# Density of states near the Fermi level and defect formation energy of point defects in crystals that contain palladium

Using PBE in VASP 6.6.1, we calculated the density of states near the Fermi level and defect formation energy of 10 point defects in crystals that contain palladium, and the results are listed below.

| crystal | crystal structure | defect | DOS within 0.4 eV of the Fermi level (states/eV per atom) | defect formation energy (eV) |
|---|---|---|---|---|
| Ba2Hg3Pd7O14 | C2/m | B interstitial, cell of 27 atoms | 0.285 | −1.5 |
| TiCoPd3Si10 | R3m | Pd-on-Si antisite (site 9 of 10), cell of 45 atoms | 0.390 | −1.2 |
| LaGa6Pd | P4/mmm | Pd-on-Ga antisite (next to 3 Ga and 2 Pd), cell of 32 atoms | 0.348 | −0.3 |
| LiPd2Sb | Heusler | Li-on-Pd antisite, cell of 32 atoms | 0.426 | −0.1 |
| FePd | R-3m | Fe-on-Pd antisite, cell of 32 atoms | 0.982 | 0.2 |
| Li2InPd | F-43m | In-on-Li antisite (next to 4 In and 4 Li), cell of 32 atoms | 0.352 | 0.5 |
| SrPd2Ge2 | I4/mmm | Pd-on-Ge antisite, cell of 25 atoms | 0.540 | 0.5 |
| Pd5PtSi3 | Amm2 | Si-on-Pd antisite (site 2 of 3), cell of 36 atoms | 0.234 | 2.5 |
| PdPtSi | P-62m | Si vacancy (next to 6 Pd and 3 Pt), cell of 26 atoms | 0.361 | 2.8 |
| Be5Pd | Imm2 | C interstitial, −0.5% biaxial strain in the (110) plane, cell of 37 atoms | 0.143 | 3.3 |

For density of states near the Fermi level, the extremes are the Fe-on-Pd antisite in FePd (0.982 states/eV per atom), with the highest value, and the C interstitial in Be5Pd (0.143 states/eV per atom), with the lowest value. There is no obvious link between density of states near the Fermi level and defect formation energy among these crystals.